### Computed ionisation energy, band gap, mean nearest-neighbour distance and maximum atomic spin moment of films that contain gadolinium

We report the ionisation energy, band gap, mean nearest-neighbour distance and maximum atomic spin moment of 8 films that contain gadolinium. Each value was calculated with PBEsol, as implemented in the unnamed plane-wave code.

```
crystal         crystal structure                     film  ionisation energy (eV)  band gap (eV)  mean nearest-neighbour distance (Å)  max. spin moment of an atom (μB)
GdNbO4(101)                I4_1/a                   14.2 Å                    5.41          2.921                               1.9474                             6.881
GdScO3(001)                  Pnma                   10.9 Å                    5.58          2.849                               2.0922                             6.796
LaGdO3(11-20)                   –   7 Å, La at the surface                    3.65          2.523                               2.2622                             6.840
Gd2O3(11-20)                P-3m1                    3.7 Å                    4.32          2.425                               2.1322                             6.787
GdGaO3(001)                  C2/m                    5.8 Å                    6.78          1.857                               1.9118                             6.676
LiGdSe2(11-20)               R-3m                    4.1 Å                    5.43          1.697                               2.5526                             6.893
Gd2SO2(0001)                    –   12 Å, S at the surface                    7.26          1.661                               2.4363                             6.856
Gd2SeO2(0001)                   –  12 Å, Se at the surface                    6.26          0.732                               2.4558                             6.849
```

GdNbO4(101) has the largest band gap in the table, and Gd2SeO2(0001) has the smallest band gap. A larger band gap is, in most cases, accompanied by a smaller mean nearest-neighbour distance. Compared with GdGaO3(001), GdScO3(001) has a larger band gap (2.849 eV against 1.857 eV) but a larger mean nearest-neighbour distance (2.0922 Å against 1.9118 Å), contrary to the trend.